For 12 crystals of four elements I calculated the density, transverse speed of sound and bulk modulus with SevenNet-0 in SevenNet. The results are in the table that follows. Mean atomic masses are taken from the formulas, not from the calculations.

| crystal | mean atomic mass (u) | density (g/cm³) | transverse speed of sound (km/s) | bulk modulus (GPa) |
|---|---|---|---|---|
| TaNbB2O8 (I-4m2) | 35.3 | 6.40 | 4.66 | 246.85 |
| Cd2SiGeN4 (Pc) | 47.7 | 6.16 | 3.34 | 154.73 |
| La2YCu3O6 (C2/m) | 54.4 | 5.18 | 2.19 | 102.02 |
| Mg3CdTe2S2 (Cmm2) | 63.1 | 3.64 | 1.94 | 40.81 |
| Zn2Cd2SeS3 (P3m1) | 66.3 | 4.61 | 1.94 | 57.07 |
| BaHf2SnO6 (Pmm2) | 70.9 | 7.97 | 2.89 | 131.12 |
| InCuSeS (P-4) | 72.3 | 5.12 | 1.79 | 52.89 |
| ZnCd2HgS4 (Cm) | 77.4 | 5.16 | 1.82 | 53.58 |
| RbLi2BiI6 (Fm-3m) | 107.0 | 3.34 | 1.30 | 21.37 |
| Bi4TeSeO4 (Cmmm) | 110.6 | 9.23 | 1.79 | 70.44 |
| Ag2HgSiTe4 (I-42m) | 119.4 | 6.10 | 1.16 | 37.97 |
| Hf2Te2SeS (C2/m) | 120.5 | 7.14 | 1.31 | 27.43 |

TaNbB2O8 has the highest transverse speed of sound in the table, at 4.66 km/s, and Ag2HgSiTe4 the lowest transverse speed of sound, at 1.16 km/s. I see a tendency for the mean atomic mass to run against the transverse speed of sound: where the transverse speed of sound is higher, the mean atomic mass is mostly lower. I find that BaHf2SnO6 and Mg3CdTe2S2 break the tendency. BaHf2SnO6 has the higher transverse speed of sound (2.89 km/s to 1.94 km/s), while its mean atomic mass, 70.9 u, is higher than that of Mg3CdTe2S2, 63.1 u. Crystals that contain oxygen (4 of them) average 2.88 km/s in transverse speed of sound, while the remaining ones average 1.82 km/s.